Table of ionisation energy, minimum direct gap and electron affinity for films with (110) faces

Below are the ionisation energy, minimum direct gap and electron affinity of 12 films with (110) faces. These were computed, not measured. We used AM05 as run in SIESTA. Before these calculations, the structures were relaxed with PBEsol.

```
crystal,crystal structure,film,ionisation energy (eV),minimum direct gap (eV),electron affinity (eV)
SiC(110),zinc blende,"10.8 Å, H-capped",4.97,1.79,3.29
Lu2Si2O7(110),C2/m,15.9 Å,6.48,4.25,2.23
Pb3Te2Se(110),I4/mmm,6.3 Å,4.39,1.07,3.34
LiAlH4(110),P-43m,5.7 Å,6.85,4.80,2.32
SiGe(110),zinc blende,"17.6 Å, H-capped",4.28,0.87,3.41
HfNF(110),half-Heusler,12.7 Å,4.80,3.53,1.46
Sn2SeS(110),–,"8 Å, S at the surface",4.42,0.79,3.70
GeO2(110),rutile,12.5 Å,7.72,1.37,6.36
ScN(110),rock salt,9.5 Å,2.89,0.70,2.58
YScN2(110),P4/mmm,4.7 Å,2.46,0.24,2.23
SnSe(110),–,"8 Å, Se at the surface",4.47,0.75,3.77
NaC(110),I4_1/acd,9.5 Å,4.58,3.44,1.15
```

The minimum direct gap was largest for LiAlH4(110) (4.80 eV) and smallest for YScN2(110) (0.24 eV). We saw a tendency in the table. Where the ionisation energy was higher, the minimum direct gap was mostly larger too. An exception appeared with GeO2(110). Its ionisation energy of 7.72 eV exceeded the 4.80 eV of HfNF(110). Its minimum direct gap of 1.37 eV was nonetheless smaller than that of HfNF(110), which was 3.53 eV. The mean minimum direct gap was 0.87 eV for the 3 crystals that contain selenium. It was 2.33 eV for all other crystals.